**Change in volume per atom and gap between filled and empty levels for a set of point defects in crystals that contain lutetium**

Calculations with r2SCAN in VASP gave the change in volume per atom and gap between filled and empty levels of the 12 point defects in crystals that contain lutetium in this table.

| crystal | crystal structure | defect | change in volume (%) | gap between filled and empty levels (eV) |
|---|---|---|---|---|
| Lu4S5O | C2 | 20% As | 2.70 | 0.41 |
| LuTlSe2 | R-3m | 7.14% P | −1.40 | 0.00 |
| LuYTa2O8 | C2 | 12.5% F | 0.92 | 0.73 |
| Lu3GaO6 | R-3 | Pb-doped, cell of 40 atoms | 3.82 | 0.36 |
| Lu6WO12 | R-3 | 4.17% S | 2.92 | 2.50 |
| NaLuS2 | R-3m | As-doped, cell of 28 atoms | 1.25 | 0.27 |
| LuVO4 | I4_1/a | La-doped, cell of 24 atoms | 4.34 | 3.01 |
| LuAl3O6 | R3 | In-doped, cell of 40 atoms | −0.18 | 5.20 |
| RbLuO2 | R-3m | 25% Hf | −2.04 | 0.00 |
| LuScTa2O8 | P2 | Zr-doped, cell of 24 atoms | 1.48 | 0.00 |
| LuAlO3 | R3c | 12.5% Cd | 6.30 | 0.00 |
| LuAl2BiO6 | R3 | Ge-doped, cell of 40 atoms | −0.77 | 0.97 |

Across this table, gap between filled and empty levels and change in volume per atom vary without a clear connection.